Calculated density and elastic constant C13 of crystals that contain tellurium

The table lists 6 crystals that contain tellurium together with their density and elastic constant C13. All values were calculated with PBEsol in VASP 6.6.1.

| crystal | structure | density (g/cm³) | C13 (GPa) |
|---|---|---|---|
| MgCd2Te2Se | P3m1 | 5.10 | 28 |
| Mg2HgTe2Se | P3m1 | 5.16 | 27 |
| In4GeP2Te | I-42m | 5.23 | 41 |
| Zn2CdTe2Se | I-4m2 | 5.72 | 42 |
| CdHg3TeS3 | P3m1 | 7.09 | 39 |
| AgInTe2 | R-3m | 7.62 | 50 |

There is a general trend between the elastic constant C13 and the density. It is not strict, but a higher elastic constant C13 mostly means a higher density. MgCd2Te2Se and Mg2HgTe2Se run against this tendency. Although MgCd2Te2Se has the higher elastic constant C13 (28 GPa, compared with 27 GPa for Mg2HgTe2Se), its density of 5.10 g/cm³ is lower than the 5.16 g/cm³ of Mg2HgTe2Se. The density ranges from 5.10 g/cm³ for MgCd2Te2Se to 7.62 g/cm³ for AgInTe2. So AgInTe2 has the highest value, and MgCd2Te2Se has the lowest. Some crystals here contain selenium, namely 3 of them. Their density averages 5.33 g/cm³. The rest average 6.65 g/cm³.